Crystals with the spinel structure compared by formation energy and lattice parameter a

The table lists the formation energy and lattice parameter a of 8 crystals with the spinel structure, calculated with PBE+U in VASP 6.6.1. The formula alone fixes the mean atomic mass, so it is not a calculated result.

```
crystal  formation energy (eV/atom)  a (Å)  mean atomic mass (u)
CoNi2O4                       −1.21   8.27                  34.3
VHg2O4                        −1.34   9.43                  73.7
GaNi2O4                       −1.55   8.33                  35.9
In2CoO4                       −1.76   9.05                  50.4
Cr2CuO4                       −1.93   8.45                  33.1
Ga2CoO4                       −2.02   8.46                  37.5
Cr2CoO4                       −2.13   8.47                  32.4
Al2CoO4                       −2.87   8.18                  25.3
```

- Crystals with a higher mean atomic mass mostly have a larger lattice parameter a as well.
- GaNi2O4 and Cr2CoO4 go against this tendency: GaNi2O4 has the higher mean atomic mass (35.9 u against 32.4 u), yet its lattice parameter a is smaller (8.33 Å against 8.47 Å).
- The lattice parameter a peaks at 9.43 Å for VHg2O4 and bottoms out at 8.18 Å for Al2CoO4.
- The lattice parameter a increases steadily along Al2CoO4 8.18 Å, Ga2CoO4 8.46 Å, In2CoO4 9.05 Å, where only one element moves down its group.